### Computed maximum atomic spin moment and band gap for crystals that contain nickel

Using VASP 6.6.1 at the HSE03 level, we calculated the maximum atomic spin moment and band gap of 9 crystals that contain nickel. The table summarizes the results. These calculations start from structures relaxed with PBEsol. Mean atomic masses follow from the composition and are not outputs of the calculations.

| crystal | mean atomic mass (u) | max. spin moment of an atom (μB) | band gap (eV) |
|---|---|---|---|
| NiAs2O6 (P-31m) | 34 | 1.766 | 3.75 |
| InNi2SbO6 (R3) | 45 | 1.683 | 2.32 |
| NiP2O6 (P-31m) | 24 | 1.768 | 5.19 |
| TiNi4GeO8 (F-43m) | 35 | 1.693 | 3.46 |
| NiF2 (rutile) | 32 | 1.778 | 5.60 |
| KNiF3 (cubic perovskite) | 31 | 1.820 | 4.89 |
| K2NiO2 (I4/mmm) | 34 | 1.404 | 3.28 |
| FeNi (P4/mmm) | 57 | 3.035 | 0.00 |
| NiSb2O6 (P-31m) | 44 | 1.770 | 2.85 |

The largest band gap belongs to NiF2 (5.60 eV), the smallest to FeNi (0.00 eV). In most cases, the mean atomic mass is lower where the band gap is larger. The trend does not hold for TiNi4GeO8 and K2NiO2. Although the band gap of TiNi4GeO8 is larger (3.46 eV versus 3.28 eV), its mean atomic mass, 35 u, is higher than that of K2NiO2, 34 u. Along the series NiP2O6 5.19 eV, NiAs2O6 3.75 eV, NiSb2O6 2.85 eV, where one element moves down its group, the band gap falls at each step.